# Crystals that contain boron: calculated volume per atom and Young's modulus

Calculations with PBEsol in Quantum ESPRESSO 7.5 supply the volume per atom and Young's modulus of the 8 crystals that contain boron gathered in the following table.

```
crystal,structure,volume per atom (Å³),Young's modulus (GPa)
B3PN2,I-4m2,7.599,582.3
TaB2,P6/mmm,9.027,523.3
YZrB4,Pmmm,10.899,455.9
B4AsP3,I-42m,12.036,350.3
LaB2C2,P4/mbm,11.328,296.3
YCo2B2,I4/mmm,11.437,278.3
Sc6InSnB2,Fm-3m,19.642,163.1
ScBSe3,R-3c,21.735,74.7
```

A higher Young's modulus is, for the most part, accompanied by a smaller volume per atom. For B4AsP3, the Young's modulus of 350.3 GPa exceeds the 296.3 GPa of LaB2C2, yet its volume per atom is larger, 12.036 Å³ against 11.328 Å³, contrary to the trend. Of the crystals listed, B3PN2 has the highest Young's modulus, 582.3 GPa, and ScBSe3 the lowest, 74.7 GPa.